The table below collects the calculated mean nearest-neighbour distance and density of 8 crystals of two elements, obtained with CHGNet 0.3.0 in the chgnet package.

```
crystal             mean nearest-neighbour distance (Å)  density (g/cm³)
YPt2 (cubic Laves)                               2.8809           13.913
NiRu (R-3m)                                      2.5319           10.496
FeNi (P4/nmm)                                    2.4848            8.602
Zn3Mo (P6_3/mmc)                                 2.7105            8.315
HgS (P6_3mc)                                     2.5968            7.155
NbO2 (I4_1/amd)                                  2.0349            5.445
TiAl (P4/mmm)                                    2.7692            3.812
KCl (rock salt)                                  3.1894            1.908
```

At the top of the range in density stands YPt2 with 13.913 g/cm³, while KCl, with 1.908 g/cm³, sits at the bottom. Within this set, knowing the mean nearest-neighbour distance gives no clear indication of the density.